### Band gaps of crystals of space group P3m1 that contain nitrogen

Below are the band gaps of 10 crystals of space group P3m1 that contain nitrogen. The calculations used MS2 as implemented in GPAW 26.7.0. The crystal structures were relaxed with PBEsol before these calculations. Unlike the other columns, the mean atomic mass is fixed by the formula alone.

| crystal | band gap (eV) | mean atomic mass (u) |
|---|---|---|
| GaBSbN | 0.00 | 54.1 |
| Ti2W3CN4 | 0.00 | 71.5 |
| Y2GaN3 | 1.12 | 48.3 |
| ScInN2 | 1.48 | 46.9 |
| ScAl4InN6 | 1.75 | 29.3 |
| YAlN2 | 1.97 | 36.0 |
| ScAlInN3 | 2.05 | 38.1 |
| ScGaN2 | 2.29 | 35.7 |
| ScAlN2 | 3.49 | 25.0 |
| AlGaB2N4 | 3.81 | 21.8 |

There is a tendency for the band gap to be smaller when the mean atomic mass is higher. ScAlInN3 and ScAl4InN6 run counter to this tendency. The mean atomic mass of ScAlInN3 (38.1 u) exceeds that of ScAl4InN6 (29.3 u), whereas the band gap of ScAlInN3 (2.05 eV) is larger than that of ScAl4InN6 (1.75 eV).